### Computed volume per atom, density and formation energy of crystals of space group Amm2 that contain hydrogen

I computed volume per atom, density and formation energy for 10 crystals of space group Amm2 that contain hydrogen with rev-vdW-DF2, using VASP 6.6.1. The results are in the table. The mean atomic mass is not a calculated result. It follows from the formula.

| crystal | volume per atom (Å³) | mean atomic mass (u) | density (g/cm³) | formation energy (eV/atom) |
|---|---|---|---|---|
| InAgH2O2 | 11.69 | 43 | 6.078 | −0.6124 |
| MgNiSn2H6 | 12.33 | 33 | 4.397 | 0.1872 |
| MgFeSn2H6 | 11.35 | 32 | 4.735 | 0.2816 |
| MgZnSn2H6 | 18.05 | 33 | 3.064 | 0.2681 |
| SnPbSbH | 23.31 | 112 | 7.991 | 0.2758 |
| MoSiH4N2 | 10.84 | 20 | 2.987 | 0.0570 |
| MgCuSn2H6 | 13.66 | 33 | 4.027 | 0.2532 |
| RbInH2O2 | 16.45 | 39 | 3.941 | −1.0693 |
| KInH2O2 | 15.16 | 31 | 3.430 | −1.0893 |
| InTlH2O2 | 15.61 | 59 | 6.261 | −0.7797 |

Of all entries, SnPbSbH has the highest density (7.991 g/cm³) and MoSiH4N2 the lowest (2.987 g/cm³). The density and the mean atomic mass tend to rise together in this table. One exception: MgFeSn2H6 has a higher density than RbInH2O2, 4.735 g/cm³ against 3.941 g/cm³, but its mean atomic mass is lower, 32 u against 39 u. The heavier atoms of RbInH2O2 do not make it the denser of the two. Its volume per atom is 16.45 Å³, compared with 11.35 Å³ for MgFeSn2H6, and this larger volume is what lowers its density. Not all of these crystals are known to be makeable. Some are only hypothetical, and calculations like these do not settle the question.